**The degree of spin polarisation near the Fermi level, density of states near the Fermi level and maximum atomic spin moment of crystals that contain cobalt from calculation**

Using VASP, I obtained the degree of spin polarisation near the Fermi level, density of states near the Fermi level and maximum atomic spin moment of 8 crystals that contain cobalt at the TPSS level. These calculated values are listed in the table. The crystal structures were relaxed beforehand with PBE.

| crystal | structure | degree of spin polarisation (%) | DOS within 0.2 eV of the Fermi level (states/eV per atom) | max. spin moment of an atom (μB) |
|---|---|---|---|---|
| CoNi2RuSi4 | Pm | 33.1 | 0.38 | 0.39 |
| Co6WMo | P4/mmm | 21.0 | 0.56 | 0.39 |
| VCo2Si | Heusler | 92.8 | 0.71 | 1.09 |
| Cd2Co3Ni3C2 | P4mm | 22.9 | 0.75 | 0.69 |
| Fe3Co5 | Pmm2 | 57.8 | 0.76 | 2.62 |
| Co2RuSi | Heusler | 40.6 | 0.83 | 1.48 |
| MnCo | C2/m | 24.2 | 1.24 | 2.27 |
| CoRu | Cmmm | 13.0 | 1.42 | 1.18 |

Crystals with a larger maximum atomic spin moment tend to have a higher density of states near the Fermi level as well, although the trend is not strict. I find a departure from this tendency in Fe3Co5 and CoRu. The maximum atomic spin moment is 2.62 μB for Fe3Co5 and 1.18 μB for CoRu, so it is larger for Fe3Co5, yet the density of states near the Fermi level of Fe3Co5, 0.76 states/eV per atom, is lower than the 1.42 states/eV per atom of CoRu.

In this set, the density of states near the Fermi level is highest for CoRu and lowest for CoNi2RuSi4, at 1.42 states/eV per atom and 0.38 states/eV per atom respectively. Averaged over the 3 crystals that contain silicon, the density of states near the Fermi level is 0.64 states/eV per atom. For the other crystals the mean is 0.95 states/eV per atom.